## Calculated density, bulk modulus and shear modulus of crystals that contain calcium

The table lists the density, bulk modulus and shear modulus of 7 crystals that contain calcium. All values were calculated with PBE+D3 in SIESTA.

| crystal | structure | density (g/cm³) | bulk modulus (GPa) | shear modulus (GPa) |
|---|---|---|---|---|
| Rb2CaMgF6 | Fm-3m | 3.63 | 56 | 34.49 |
| CaMgGe | half-Heusler | 2.97 | 40 | 28.07 |
| CaCdCl4 | C2/m | 3.10 | 21 | 10.16 |
| RbCaF3 | cubic perovskite | 3.32 | 53 | 30.04 |
| Ca2AsCl | P3m1 | 2.66 | 36 | 7.87 |
| BaCaCl2F2 | R3m | 3.37 | 46 | 7.72 |
| Ca3Se2S | P-6m2 | 3.43 | 53 | 31.89 |

The density and the bulk modulus tend to rise together. Some crystals do not follow this. CaCdCl4 and CaMgGe do not fit the tendency. The density is 3.10 g/cm³ for CaCdCl4 and 2.97 g/cm³ for CaMgGe. The bulk modulus is 21 GPa for CaCdCl4 and 40 GPa for CaMgGe, so the bulk modulus of CaCdCl4 is lower. Of all entries, Rb2CaMgF6 shows the highest density (3.63 g/cm³). The lowest density belongs to Ca2AsCl (2.66 g/cm³).